**Calculated elastic constant C11 and maximum zone-centre phonon frequency without LO shift of crystals that contain fluorine**

The table lists the elastic constant C11 and maximum zone-centre phonon frequency without LO shift of 8 crystals that contain fluorine, calculated with SevenNet-l3i5+D3(BJ) in SevenNet.

| crystal | C11 (GPa) | max. phonon at Γ, no LO shift (cm⁻¹) |
|---|---|---|
| YScF6 (P-3m1) | 159 | 592 |
| LaH2F (P6/mmm) | 136 | 1507 |
| LiCd5O3F5 (R3m) | 102 | 574 |
| BaHgAsF (P4/nmm) | 97 | 235 |
| Ba2SnPbF8 (P4mm) | 87 | 433 |
| K2CdCl2F2 (P4/mmm) | 59 | 386 |
| Cd3Br4F2 (I4/mmm) | 43 | 451 |
| CsRbF2 (P4/mmm) | 42 | 158 |

Across the table, a higher elastic constant C11 and a higher maximum zone-centre phonon frequency without LO shift generally occur together. Exceptions exist. One is BaHgAsF, whose elastic constant C11 of 97 GPa is higher than the 43 GPa of Cd3Br4F2, while its maximum zone-centre phonon frequency without LO shift of 235 cm⁻¹ is lower than the 451 cm⁻¹ of Cd3Br4F2. The elastic constant C11 is highest for YScF6, at 159 GPa, and lowest for CsRbF2, at 42 GPa.